Values of formation energy, density and volume per atom across crystals that contain germanium

What follows are 10 crystals that contain germanium with their formation energy, density and volume per atom. Every value comes from our own PET-OMAD-S calculations in UPET 0.3.1.

| crystal | structure | formation energy (eV/atom) | density (g/cm³) | volume per atom (Å³) |
|---|---|---|---|---|
| Si2Ge9Sn | Cm | 0.03 | 5.0 | 23.11 |
| PdGe | P2_13 | -0.42 | 9.7 | 15.28 |
| HfTaV2Ge2 | P4mm | -0.56 | 10.9 | 15.46 |
| SiGe2Sb4 | P2_1/m | 0.31 | 4.9 | 31.75 |
| RuGe | P2_13 | -0.33 | 10.3 | 14.05 |
| ZrSi6Ge2C5 | R3m | 0.11 | 4.0 | 13.71 |
| Ca5Ge3H | I4/mcm | -0.68 | 3.3 | 23.23 |
| TiSiGe | Fdd2 | -0.58 | 5.6 | 14.62 |
| Si3GeC4 | Cm | 0.59 | 4.0 | 10.72 |
| Ge3TeSeS | Cm | -0.19 | 5.6 | 22.66 |

Do not look for a trend between the formation energy and the volume per atom here, because the table does not show one. No crystal in the table has a volume per atom above that of SiGe2Sb4 (31.75 Å³) or below that of Si3GeC4 (10.72 Å³).